**Computed elastic constant C33, elastic constant C12 and maximum zone-centre phonon frequency without LO shift of crystals that contain aluminium**

We compute the elastic constant C33, elastic constant C12 and maximum zone-centre phonon frequency without LO shift of 13 crystals that contain aluminium with PBEsol, using VASP 6.6.1, and collect the results in the table.

| crystal | structure | C33 (GPa) | C12 (GPa) | max. phonon at Γ, no LO shift (cm⁻¹) |
|---|---|---|---|---|
| Al5CoNi4 | P4/mmm | 217.67 | 152.0 | 373 |
| AlCuIr2 | P4/mmm | 354.66 | 122.2 | 325 |
| ScAl3O6 | R-3 | 306.08 | 110.5 | 704 |
| AlPbS2F | P4/mmm | 198.19 | 65.3 | 463 |
| AlGaIn2As4 | P-42m | 91.92 | 47.8 | 335 |
| SrMg2AlIn | I4mm | 64.40 | 40.9 | 275 |
| AlInBiP | P3m1 | 109.00 | 39.9 | 398 |
| Al2Ga4Sb3As3 | P3m1 | 118.77 | 39.4 | 329 |
| Al2GaSb2As | P3m1 | 112.93 | 37.9 | 354 |
| CaAlAs | P3m1 | 56.50 | 35.5 | 297 |
| AlIn3Sb4 | I-42m | 65.09 | 34.9 | 298 |
| BaAlGe | I4_1md | 114.33 | 32.7 | 295 |
| AlGaCdSe4 | I-4 | 52.02 | 24.4 | 367 |

The elastic constant C12 ranges from 24.4 GPa for AlGaCdSe4 to 152.0 GPa for Al5CoNi4. A higher elastic constant C12 tends to go with a higher elastic constant C33 in this set. An exception is SrMg2AlIn, whose elastic constant C12 of 40.9 GPa is higher than that of BaAlGe (32.7 GPa), while its elastic constant C33, 64.40 GPa, is lower than that of BaAlGe, 114.33 GPa.